This table covers 8 crystals that contain platinum. For each crystal it gives the volume per atom, density of states near the Fermi level, basal-plane Drude plasma energy and product of resistivity and mean free path. The values come from calculations with PBE, run in VASP.

```
crystal           volume per atom (Å³)  DOS within 0.2 eV of the Fermi level (states/eV per atom)  basal-plane Drude plasma energy (eV)  resistivity × mean free path (×10⁻¹⁶ Ω m²)
AlCuPt2 (P4/mmm)                14.113                                                        0.2                                 3.575                                       21.56
NiPtSi (P3m1)                   13.746                                                        0.4                                 5.284                                       11.78
Al3NiPt (P3m1)                  15.145                                                        0.2                                 5.698                                       15.88
Al3Pt2 (P-3m1)                  16.291                                                        0.2                                 5.897                                       17.14
Ni2CuPt (P-6m2)                 12.696                                                        1.4                                 6.219                                        7.26
FeNi2Pt (P-3m1)                 12.636                                                        1.2                                 6.672                                        6.52
Ga2Cu2Pt (R3m)                  14.575                                                        0.4                                 6.915                                        9.98
Al5Pt (P4/mmm)                  15.944                                                        0.4                                 8.226                                        8.80
```

No crystal in the table has a basal-plane Drude plasma energy above that of Al5Pt, which is 8.226 eV. None has a basal-plane Drude plasma energy below that of AlCuPt2, which is 3.575 eV. Crystals with a larger product of resistivity and mean free path mostly have a lower basal-plane Drude plasma energy. Al3Pt2 and NiPtSi form an exception. Al3Pt2 has the larger product of resistivity and mean free path of the two, with 17.14 ×10⁻¹⁶ Ω m² against 11.78 ×10⁻¹⁶ Ω m². Its basal-plane Drude plasma energy, however, is higher, with 5.897 eV against 5.284 eV. Ga2Cu2Pt and Ni2CuPt form another exception. Ga2Cu2Pt has the larger product of resistivity and mean free path, at 9.98 ×10⁻¹⁶ Ω m² against 7.26 ×10⁻¹⁶ Ω m². Yet its basal-plane Drude plasma energy is higher, at 6.915 eV against 6.219 eV.